# Computed band gaps for crystals that contain antimony

I've put the band gaps of 10 crystals that contain antimony into the table below. The figures come from LDA calculations run in GPAW 26.7.0. These calculations start from structures relaxed earlier with r2SCAN+D3(BJ). The mean atomic mass follows from the formula alone and needs no calculation of this kind.

| crystal | structure | band gap (eV) | mean atomic mass (u) |
|---|---|---|---|
| Bi3SbTe6 | Pm | 0.27 | 151.43 |
| BiSbTe3 | P2_1/m | 0.21 | 142.71 |
| Bi2Sb4Te9 | Cm | 0.20 | 136.89 |
| SbI3 | P6_3 | 1.67 | 125.62 |
| YSbI6 | R3 | 2.54 | 121.51 |
| Sb2AsTe2 | C2/m | 0.00 | 114.73 |
| Bi3Sb3Se4S2 | P3m1 | 0.00 | 114.35 |
| InB2SbN2 | P3m1 | 0.00 | 47.70 |
| B7SbP8 | Pmm2 | 0.00 | 27.83 |
| B6SbN5 | P-6m2 | 0.00 | 21.39 |

In most cases a higher mean atomic mass goes with a larger band gap, although there are exceptions. Take BiSbTe3 and YSbI6, which do not fit: the mean atomic mass of BiSbTe3 is higher (142.71 u, against 121.51 u for YSbI6), whilst its band gap is smaller (0.21 eV, against 2.54 eV).